## Maximum gap near the Fermi level, maximum shift of a host atom and outward shift of the neighbours of point defects in crystals that contain zinc

The maximum gap near the Fermi level, maximum shift of a host atom and outward shift of the neighbours shown for these 6 point defects in crystals that contain zinc are calculated values, obtained with PBE in SIESTA.

\begin{tabular}{lrrrrr}
\hline
crystal & crystal structure & defect & max. gap near the Fermi level (eV) & max. shift of a host atom (Å) & mean outward shift of neighbours (Å) \\
\hline
BaZnAsF & P4/nmm & F vacancy, cell of 31 atoms & 0.322 & 0.2 & 0.178 \\
Cu2ZnSnS4 & I-4 & Cu vacancy (site 2 of 2), cell of 31 atoms & 0.386 & 0.1 & -0.085 \\
ZnHgS2 & P3m1 & Hg vacancy, cell of 35 atoms & 1.008 & 0.3 & -0.259 \\
MgZnO2 & P3m1 & Zn-on-Mg antisite (site 2 of 2), cell of 32 atoms & 1.550 & 0.0 & 0.010 \\
CdZnS2 & P3m1 & S vacancy (next to 1 Cd and 3 Zn), cell of 35 atoms & 1.603 & 0.9 & -0.066 \\
Zn6SeS5 & Cm & Se-on-S antisite (site 2 of 5), cell of 24 atoms & 1.914 & 0.1 & 0.089 \\
\hline
\end{tabular}

No clear link between maximum gap near the Fermi level and maximum shift of a host atom emerges from these rows. The F vacancy in BaZnAsF has the smallest maximum gap near the Fermi level in the set, 0.322 eV, while that of the Se-on-S antisite in Zn6SeS5 is the largest, at 1.914 eV.